### Comparison of distance to the site's neighbours and change in volume per atom across nitrogen-doped crystals

For 12 nitrogen-doped crystals, we calculated the distance to the site's neighbours and change in volume per atom with PET-OMat-S in UPET 0.3.1, and the results are collected below.

```
crystal  crystal structure                                                              defect  mean distance to neighbours (Å)  change in volume (%)
Si4SnC5                R3m                                           N-doped, cell of 40 atoms                           1.9680                -0.398
HfTa3C4               R-3m    N-doped, +3% biaxial strain in the (111) plane, cell of 32 atoms                           2.3396                -0.106
CaCO3                 R-3c                                           N-doped, cell of 40 atoms                           1.3077                 0.616
CeO2                I4/mmm  N-doped, +1.6% biaxial strain in the (001) plane, cell of 24 atoms                           2.3990                -0.203
In2FeS4             spinel                                           N-doped, cell of 28 atoms                           1.9463                -3.104
SiO2                  C2/c                                           N-doped, cell of 24 atoms                           1.6909                 1.369
Sc2O3                P-3m1                                           N-doped, cell of 30 atoms                           2.1972                 1.006
TiSn3S8               R-3m                                           N-doped, cell of 24 atoms                           2.0757                -2.198
ZrHf2C3               Immm                                           N-doped, cell of 30 atoms                           2.3361                -0.420
ZrHf3O8               Pmm2                                           N-doped, cell of 24 atoms                           2.0825                 0.753
CaC2                  C2/m                                           N-doped, cell of 24 atoms                           1.1886                -0.516
MgZnO2                  Pm                                           N-doped, cell of 24 atoms                           2.1349                 0.777
```

Across these crystals, the distance to the site's neighbours and the change in volume per atom do not appear to be related in any obvious way. Averaged over the 3 entries that contain hafnium, the distance to the site's neighbours comes to 2.2527 Å, against 1.8787 Å for the remaining crystals. N-doped TiSn3S8 and N-doped ZrHf3O8 have almost the same distance to the site's neighbours (2.0757 Å and 2.0825 Å), but their change in volume per atom differs clearly: -2.198 % against 0.753 %.